Films with (110) faces that contain molybdenum and their calculated mean nearest-neighbour distance and surface energy

We calculated the mean nearest-neighbour distance and surface energy of 10 films with (110) faces that contain molybdenum with PET-OMat-S as implemented in UPET, and the table that follows reports the values obtained.

```
crystal,crystal structure,film,mean nearest-neighbour distance (Å),surface energy (J/m²)
W6Mo(110),C2/m,8.6 Å,2.636,3.39
WMo(110),CsCl type,8.9 Å,2.665,3.00
TiMo6(110),C2/m,8.6 Å,2.583,2.94
WMo2(110),I4/mmm,8.9 Å,2.657,2.93
TiRe2Mo(110),Heusler,4.4 Å,2.547,2.74
Co2NiMo2(110),I4/mmm,5.5 Å,2.478,2.62
Ni4Mo(110),I4/m,12.2 Å,2.500,2.57
Ta2CoMo(110),Heusler,4.4 Å,2.527,2.25
WMoSi4(110),P4/mmm,4.5 Å,2.523,2.03
TiMo(110),CsCl type,4.4 Å,2.546,1.97
```

A general tendency emerges from the data, in that a larger mean nearest-neighbour distance is usually found in crystals with a higher surface energy. One pair that departs from this trend is Co2NiMo2(110) and TiMo(110). Although the surface energy of Co2NiMo2(110) is higher (2.62 J/m² compared with 1.97 J/m²), its mean nearest-neighbour distance of 2.478 Å is smaller than the 2.546 Å found for TiMo(110). The calculated mean nearest-neighbour distance reaches its largest value for WMo(110), namely 2.665 Å, and its smallest for Co2NiMo2(110), namely 2.478 Å.